**Computed values of elastic constant C11, maximum zone-centre phonon frequency without LO shift, volume per atom and elastic constant C12 for crystals of space group I4mm**

The table below lists the elastic constant C11, maximum zone-centre phonon frequency without LO shift, volume per atom and elastic constant C12 of 14 crystals of space group I4mm, as calculated with MACE-MPA-0 in MACE.

| crystal | C11 (GPa) | max. phonon at Γ, no LO shift (cm⁻¹) | volume per atom (Å³) | C12 (GPa) |
|---|---|---|---|---|
| CeGaNi2As | 147 | 217.91 | 16.743 | 59.8 |
| Ti3W4 | 260 | 234.23 | 16.331 | 143.1 |
| Ba3RhSbO7 | 175 | 589.97 | 15.800 | 67.7 |
| Pt4SiGe3 | 226 | 341.12 | 15.761 | 116.2 |
| Ir4SiGe3 | 289 | 292.89 | 15.169 | 124.3 |
| BaSrOsO4 | 150 | 659.77 | 14.787 | 111.6 |
| CoNiIrSi6 | 245 | 359.18 | 13.967 | 112.8 |
| CoNi2Mo2 | 313 | 231.59 | 12.755 | 139.8 |
| Co3IrRu | 448 | 214.39 | 12.423 | 91.2 |
| AlNiCu | 149 | 290.94 | 12.070 | 147.1 |
| AlCoCu | 188 | 283.99 | 11.819 | 135.7 |
| ZrHfTiN3 | 443 | 556.45 | 11.305 | 207.3 |
| ZrTiMoN3 | 443 | 545.44 | 10.915 | 253.4 |
| HfTiVN3 | 454 | 601.87 | 10.245 | 198.3 |

A tendency can be seen in the table: where the elastic constant C12 is higher, the volume per atom is usually smaller. An exception to this is found in Ti3W4 and Co3IrRu. The elastic constant C12 of Ti3W4 is higher (143.1 GPa against 91.2 GPa), yet its volume per atom is larger, at 16.331 Å³ compared with 12.423 Å³.